## Table of defect formation energy and outward shift of the neighbours for point defects in crystals that contain silver

Listed below are the defect formation energy and outward shift of the neighbours of 15 point defects in crystals that contain silver. All values were calculated with SevenNet-0 using SevenNet.

| crystal | crystal structure | defect | defect formation energy (eV) | mean outward shift of neighbours (Å) |
|---|---|---|---|---|
| ScAgSn | P-62m | Sn vacancy (next to 6 Ag and 3 Sc), cell of 26 atoms | 1.15 | -0.338 |
| La2CuAgSb4 | P-4m2 | Cu vacancy, cell of 31 atoms | 0.34 | -0.008 |
| InAg6Sn | Pmm2 | Ag vacancy (site 4 of 4), cell of 31 atoms | 0.41 | -0.032 |
| CuAgAs2S2 | Pmn2_1 | Cu-on-Ag antisite, cell of 24 atoms | -0.27 | -0.193 |
| AgGaS2 | I-42d | Ag vacancy, cell of 31 atoms | 0.45 | -0.118 |
| InAgSe2 | I-42d | Ag-on-Se antisite, cell of 32 atoms | 2.08 | 0.110 |
| BaGa6Ag | P4/mmm | Ag vacancy, cell of 31 atoms | 0.38 | -0.236 |
| Sr2AgAuP2 | P-6m2 | P-on-Ag antisite, cell of 24 atoms | 0.38 | -0.040 |
| InAgS2 | I-42d | Ag vacancy, cell of 31 atoms | 0.82 | -0.118 |
| CaAgP | P-62m | P vacancy (next to 6 Ag and 3 Ca), cell of 26 atoms | 1.23 | 0.006 |
| AlAg | P4/mmm | Al vacancy (next to 4 Ag and 8 Al), cell of 23 atoms | 0.44 | -0.024 |
| Ag2Te | P2_1/c | Ag vacancy (10-fold site), cell of 23 atoms | 0.04 | -0.049 |
| Al3CuAg | P3m1 | Cu-on-Ag antisite, cell of 30 atoms | -0.34 | -0.083 |
| AgHF2 | R-3m | Ag vacancy, cell of 51 atoms | 0.22 | 0.249 |
| AlAgTeSe | I2_12_12_1 | Ag vacancy, cell of 31 atoms | 0.16 | -0.188 |

Sorting by the outward shift of the neighbours does not bring the defect formation energy into any recognisable order. The outward shift of the neighbours ranges from -0.338 Å for the Sn vacancy in ScAgSn to 0.249 Å for the Ag vacancy in AgHF2.

Only neutral defects are considered, and the pure elements serve as the source and sink of the exchanged atoms.